Below are calculated values for 11 crystals that contain iodine. The table gives the density, Young's modulus and elastic constant C13, computed with PBE in SIESTA. The mean atomic mass is not a result of the calculations. It follows from the formula.

| crystal | structure | density (g/cm³) | mean atomic mass (u) | Young's modulus (GPa) | C13 (GPa) |
|---|---|---|---|---|---|
| K5ICl4 | P4/mmm | 2.2 | 46.4 | 16.0 | 5 |
| Ti4P2IBr | P-6m2 | 5.2 | 57.5 | 133.0 | 45 |
| Ti2PI | P-6m2 | 5.5 | 63.4 | 127.4 | 41 |
| Rb5ICl4 | P4/mmm | 3.0 | 69.6 | 14.4 | 5 |
| Li3AuI4 | I4/mmm | 5.3 | 90.7 | 30.1 | 18 |
| Cs5ICl4 | P4/mmm | 3.5 | 93.3 | 13.5 | 5 |
| Cs3Rb2I3Br2 | I4/mmm | 3.7 | 111.0 | 17.5 | 5 |
| KTlI2 | P-3m1 | 4.7 | 124.3 | 14.1 | 12 |
| Cs4In3TlI8 | P-3m1 | 4.2 | 131.0 | 11.6 | 10 |
| Cs4InTl3I8 | P-3m1 | 4.6 | 142.2 | 11.7 | 9 |
| La2Ir2I | P6_3/mmc | 8.9 | 157.8 | 61.4 | 22 |

As a tendency, the elastic constant C13 is higher in crystals whose density is higher. La2Ir2I and Ti4P2IBr break the tendency. With 8.9 g/cm³, La2Ir2I has a higher density than Ti4P2IBr, which has 5.2 g/cm³. Yet the elastic constant C13 of La2Ir2I, 22 GPa, is lower than that of Ti4P2IBr, 45 GPa. With almost equal densities (5.2 g/cm³ and 5.3 g/cm³), Ti4P2IBr and Li3AuI4 still differ clearly in elastic constant C13: 45 GPa against 18 GPa. The 3 crystals that contain chlorine have a mean elastic constant C13 of 5 GPa. The others have a mean of 20 GPa.

These calculations do not show whether all of these crystals can be made. Some exist only on paper.